The following table contains the distance to the site's neighbours, density of states near the Fermi level and change in volume per atom of 8 point defects in crystals that contain copper. These values were obtained by calculation with r2SCAN+SOC, run in the unnamed plane-wave code.

| crystal | crystal structure | defect | mean distance to neighbours (Å) | DOS within 0.4 eV of the Fermi level (states/eV per atom) | change in volume (%) |
|---|---|---|---|---|---|
| CaCuO2 | P4/mmm | Te-doped, cell of 32 atoms | 2.005 | 0.1 | 3.931 |
| SrCuO2 | P4/mmm | 12.5% Sb | 2.056 | 0.2 | 2.780 |
| LaCuO3 | R-3c | 12.5% Cd | 2.151 | 0.2 | 3.101 |
| Al3Cu2 | P-3m1 | Ge-doped, cell of 30 atoms | 2.528 | 0.2 | 0.831 |
| TiAlCu2 | Heusler | Nb-doped, cell of 32 atoms | 2.642 | 0.4 | 0.542 |
| Cu3Au | Cu3Au type | In-doped, cell of 32 atoms | 2.669 | 0.3 | 0.814 |
| Cu3Ag3Sn2 | Pm | 16.7% Ni | 2.802 | 0.3 | -3.463 |
| Al2Cu | I4/mcm | 3.12% Sb | 3.002 | 0.3 | 1.448 |

Of the crystals in the table, Te-doped CaCuO2 had the largest change in volume per atom, at 3.931 %, and Cu3Ag3Sn2 with 16.7% Ni the smallest, at -3.463 %. The density of states near the Fermi level and the change in volume per atom generally moved in opposite directions: a higher density of states near the Fermi level mostly went with a smaller change in volume per atom.

This tendency did not hold for Nb-doped TiAlCu2 and Cu3Ag3Sn2 with 16.7% Ni. Although Nb-doped TiAlCu2 had the higher density of states near the Fermi level (0.4 states/eV per atom against 0.3 states/eV per atom), its change in volume per atom of 0.542 % was larger than the -3.463 % of Cu3Ag3Sn2 with 16.7% Ni. Splitting the table gave a mean change in volume per atom of 3.271 % for the 3 crystals that contain oxygen and of 0.034 % for the others.